## Table of Fermi velocity and density of states near the Fermi level, crystals that contain nickel

We calculated Fermi velocity and density of states near the Fermi level for 14 crystals that contain nickel. The runs used PBEsol in FLEUR. Results are in the table. All geometries come from a prior relaxation with PBE. Mean atomic mass comes from the chemical formula, not from the calculations.

```
crystal            mean Fermi velocity (×10⁵ m/s)  mean atomic mass (u)  DOS within 0.2 eV of the Fermi level (states/eV per atom)
FeNiPt2 (P4/mmm)                             3.45                126.17                                                       0.83
NiPtSi (I-4m2)                               5.54                 93.95                                                       0.51
Co2NiPt (Pmmm)                               2.82                 92.91                                                       1.15
Ni3Pt (P2/m)                                 2.65                 92.79                                                       1.44
NiCuSb2 (P-3m1)                              7.03                 91.44                                                       0.40
NiAgRu (Fmm2)                                2.44                 89.21                                                       1.54
NiCuPdSn (F-43m)                             6.95                 86.84                                                       0.50
NiCuRu (Fmm2)                                2.57                 74.44                                                       1.45
NiSe (NiAs type)                             3.96                 68.83                                                       0.67
LiNi2Sn (Heusler)                            5.21                 60.76                                                       0.64
FeCoNi (P3m1)                                2.43                 57.82                                                       1.24
MnFeNi2 (I-4m2)                              2.85                 57.04                                                       0.78
TiNi (P4/mmm)                                3.21                 53.28                                                       1.39
NiSi (CsCl type)                             6.83                 43.39                                                       0.31
```

Sorting by density of states near the Fermi level roughly reverses the order by Fermi velocity. A higher density of states near the Fermi level mostly means a lower Fermi velocity. Ni3Pt and FeCoNi do not fit. With 1.44 states/eV per atom against 1.24 states/eV per atom, Ni3Pt has the higher density of states near the Fermi level. Its Fermi velocity, 2.65 ×10⁵ m/s, is nonetheless higher than that of FeCoNi, 2.43 ×10⁵ m/s.

TiNi and Co2NiPt are another exception. TiNi has the higher density of states near the Fermi level (1.39 states/eV per atom against 1.15 states/eV per atom), but its Fermi velocity is higher (3.21 ×10⁵ m/s against 2.82 ×10⁵ m/s). The Fermi velocity of NiCuSb2 is the highest in the set (7.03 ×10⁵ m/s). The Fermi velocity of FeCoNi is the lowest (2.43 ×10⁵ m/s). Mean Fermi velocity: 5.52 ×10⁵ m/s for the 3 crystals that contain copper, 3.76 ×10⁵ m/s for the rest.